In the following table, 6 films that contain copper are compared by their density of states near the Fermi level and maximum atomic spin moment, as calculated with LDA in GPAW. The calculations start from structures previously relaxed with PBEsol.

```
crystal       crystal structure                    film  DOS within 0.2 eV of the Fermi level (states/eV per atom)  max. spin moment of an atom (μB)
Co2Cu3(001)                Immm                   6.3 Å                                                      1.369                             1.695
CoCu(10-10)               P-3m1                   6.4 Å                                                      0.810                             1.674
CoCu5Pt(010)                 Cm                   6.5 Å                                                      0.750                             1.647
Co3Cu(001)                    –  8 Å, Cu at the surface                                                      1.153                             1.630
AlCoCuW(110)               P4mm                   5.9 Å                                                      1.070                             0.492
TiCoCu(001)                   –  9 Å, Co at the surface                                                      1.019                             0.414
```

A trend linking the maximum atomic spin moment to the density of states near the Fermi level cannot be discerned among these values.